## Calculated minimum direct gap and ionisation energy of films that contain zirconium

I ran HSE06 calculations in the unnamed code for 7 films that contain zirconium, and the table below gives the minimum direct gap and ionisation energy that came out of them. The geometries come from an earlier relaxation with PBEsol, not from these calculations.

| crystal | crystal structure | film | minimum direct gap (eV) | ionisation energy (eV) |
|---|---|---|---|---|
| Zr2AuIrSn2(11-20) | R3m | 9.0 Å | 0.2 | 4.242 |
| ZrInAgTe3(010) | P2_1/m | 4.1 Å | 1.7 | 5.716 |
| Zr2Ge4SeO11(10-11) | – | 12 Å, Se at the surface | 3.6 | 6.818 |
| Sr2ZrHfO6(100) | I4/m | 8.6 Å | 5.1 | 6.841 |
| ZrTiO4(001) | P2/c | 5.1 Å | 4.2 | 6.894 |
| Zr2Ge4SO11(10-11) | – | 12 Å, S at the surface | 3.9 | 7.221 |
| ZrGe2O6(10-11) | – | 12 Å, O at the surface | 5.0 | 8.259 |

The minimum direct gap follows the ionisation energy fairly well, in the sense that crystals whose ionisation energy is higher mostly have a larger minimum direct gap too. An example that does not follow the pattern is Zr2Ge4SO11(10-11), whose ionisation energy of 7.221 eV exceeds the 6.841 eV of Sr2ZrHfO6(100), while the minimum direct gap of Zr2Ge4SO11(10-11) (3.9 eV) is smaller than that of Sr2ZrHfO6(100) (5.1 eV). The highest ionisation energy belongs to ZrGe2O6(10-11) and the lowest ionisation energy belongs to Zr2AuIrSn2(11-20), with values of 8.259 eV and 4.242 eV.